Computed lattice parameter a and Debye temperature for a set of crystals of space group P3m1

Using VASP at the HSE06 level, we calculated the lattice parameter a and Debye temperature of 9 crystals of space group P3m1. The results are tabulated below. The calculations do not produce the mean atomic mass, which is determined by the formula of each crystal.

| crystal | a (Å) | mean atomic mass (u) | elastic Debye temperature (K) |
|---|---|---|---|
| GaAlN2 | 3.138 | 31.18 | 753.69 |
| MgZnO2 | 3.270 | 30.42 | 499.52 |
| AlAgS2 | 3.517 | 49.74 | 349.90 |
| YBiO3 | 3.738 | 69.18 | 317.26 |
| MgZnS2 | 3.925 | 38.45 | 352.39 |
| GaInP2 | 4.002 | 61.62 | 364.40 |
| Cd2SeS | 4.257 | 83.96 | 203.50 |
| CaMg2AsP | 4.288 | 38.92 | 445.62 |
| SrMg2AsP | 4.351 | 48.43 | 400.41 |

At 753.69 K, the Debye temperature of GaAlN2 is the highest in the set. At the other end, Cd2SeS has a Debye temperature of 203.50 K. The Debye temperature and the mean atomic mass broadly move in opposite directions: crystals with a higher Debye temperature mostly show a lower mean atomic mass.

Compare SrMg2AsP with MgZnS2: the former has the higher Debye temperature, at 400.41 K against 352.39 K, but its mean atomic mass of 48.43 u is higher than the 38.45 u of MgZnS2. The mean Debye temperature is 301.93 K among the 3 crystals that contain sulfur and 463.48 K among the rest.